### A comparison of band gaps across crystals of space group Cc

Calculations with PBEsol in GPAW provide the band gaps of the 14 crystals of space group Cc shown in the table below. The crystal structures had been relaxed beforehand with PBE. It should be kept in mind that the mean atomic mass is determined by the formula, not by the calculations.

```
crystal   band gap (eV)  mean atomic mass (u)
In5AsP3N            0.0                    76
Cu2SnTe3            0.0                   105
GaCuAsCl            0.3                    61
Hg4GeS6             0.3                    97
BiSbSe3             0.6                   114
Ga3As2P             0.6                    65
Ti2N2O              1.4                    28
Al2GaP3             1.5                    36
Zn3BeTe4            1.5                    89
Ge2CSO              1.5                    41
HfSi2N4             1.8                    42
NbSbO5              2.1                    42
AlGa2N3             2.3                    35
SiGeN2O             3.6                    29
```

As a rule, though with some exceptions, the crystals with a larger band gap are those with a lower mean atomic mass. NbSbO5 departs from this tendency. Its band gap is larger than that of Ti2N2O (2.1 eV against 1.4 eV), yet its mean atomic mass is higher (42 u against 28 u). Another such case is that of BiSbSe3 and In5AsP3N. The band gap of BiSbSe3, 0.6 eV, is larger than that of In5AsP3N, 0.0 eV, whereas the mean atomic mass of BiSbSe3 (114 u) is higher than that of In5AsP3N (76 u). A mean band gap of 2.1 eV is found for the 4 crystals that contain oxygen, as against 0.9 eV for the rest of the table.